Crystals that contain oxygen: band gaps

This table gives calculated values of band gaps for 11 crystals that contain oxygen. The calculations were done with MS2 in GPAW. A separate method, PBE, was used to relax the crystal structures before these calculations were run. The mean atomic mass is included for comparison. It follows from the formula rather than from the calculations.

```
crystal            band gap (eV)  mean atomic mass (u)
TiSiO4 (Cmmm)               1.48                  23.3
TiO2 (Pnma)                 3.39                  26.6
Al3InO6 (R3)                3.80                  29.2
Ca6SiCO2 (Fm-3m)            0.33                  31.3
GeO2 (P4_2/mnm)             1.47                  34.9
ZrGeO4 (Cmmm)               1.59                  38.0
CaTiSeO2 (P4/mmm)           1.14                  39.8
AlInCu2O4 (P-3m1)           0.52                  41.6
BaSrZr2O6 (Fm-3m)           3.54                  50.3
ScBiO3 (R3c)                3.14                  60.4
HfO2 (fluorite)             3.95                  70.2
```

For these crystals, the band gap and the mean atomic mass do not appear to be related in any clear way. Of the crystals in the table, HfO2 has the largest band gap, at 3.95 eV, and Ca6SiCO2 has the smallest, at 0.33 eV.